### Calculated maximum atomic spin moments for crystals that contain manganese

Calculations with LDA in GPAW gave the maximum atomic spin moments listed here. The table holds 14 crystals that contain manganese. Before these calculations, the structures had been relaxed with PBEsol. The mean atomic mass is not a calculated result. It follows from the formula.

```
crystal            mean atomic mass (u)  max. spin moment of an atom (μB)
MnFePt6 (Fm-3m)                     160                             3.492
Mn2GaPt (Pmmm)                       94                             2.758
MnTe (R-3m)                          91                             3.802
Mn3Pt (P-4m2)                        90                             2.081
RbMnSb (P4/nmm)                      87                             3.564
Mn2GaNi4Pb (R-3m)                    78                             3.212
MnZnGe (P4/nmm)                      64                             1.780
MnCo2Ni5 (Cmmm)                      58                             2.525
MnFeNi6 (Fm-3m)                      58                             2.914
MnCdS2 (R3m)                         58                             4.140
MnFe2Co (P4/mmm)                     56                             2.139
Mn2SeS (C2/m)                        55                             3.856
MnS2 (Pa-3)                          40                             1.045
SrMnF6 (R-3m)                        32                             2.652
```

The largest maximum atomic spin moment in the table belongs to MnCdS2. The smallest belongs to MnS2. Sorting by mean atomic mass gives no clear order in maximum atomic spin moment. The two look unrelated in this set. Compare MnFe2Co and Mn2SeS. The mean atomic mass is almost equal (56 u, 55 u). The maximum atomic spin moment is not (2.139 μB, 3.856 μB).